The values in the table below are the maximum zone-centre phonon frequency without LO shift, minimum optical phonon frequency and density of states at the Fermi level of 6 crystals that contain boron, calculated with r2SCAN using the unnamed code.

| crystal | max. phonon at Γ, no LO shift (cm⁻¹) | min. optical phonon at Γ (cm⁻¹) | DOS at the Fermi level (states/eV per atom) |
|---|---|---|---|
| CoB (Cmcm) | 711.13 | 193.24 | 0.31 |
| InBSbAs (R3m) | 699.13 | 25.78 | 0.30 |
| MgB2 (P6/mmm) | 709.71 | 343.17 | 0.22 |
| TiB2 (P6/mmm) | 891.99 | 519.42 | 0.14 |
| LaB6 (Pm-3m) | 1257.77 | 191.02 | 0.12 |
| YB6 (Pm-3m) | 1345.87 | 117.98 | 0.12 |

A similar maximum zone-centre phonon frequency without LO shift does not guarantee a similar density of states at the Fermi level: InBSbAs and MgB2 have maximum zone-centre phonon frequencies without LO shift of 699.13 cm⁻¹ and 709.71 cm⁻¹ but densities of states at the Fermi level of 0.30 states/eV per atom and 0.22 states/eV per atom. The maximum zone-centre phonon frequency without LO shift and the density of states at the Fermi level broadly run against each other here, so that a higher maximum zone-centre phonon frequency without LO shift usually comes with a lower density of states at the Fermi level. Not every pair fits, though. CoB has a maximum zone-centre phonon frequency without LO shift of 711.13 cm⁻¹ and InBSbAs one of 699.13 cm⁻¹, so CoB is the one with the higher maximum zone-centre phonon frequency without LO shift, and still its density of states at the Fermi level of 0.31 states/eV per atom is higher than the 0.30 states/eV per atom of InBSbAs.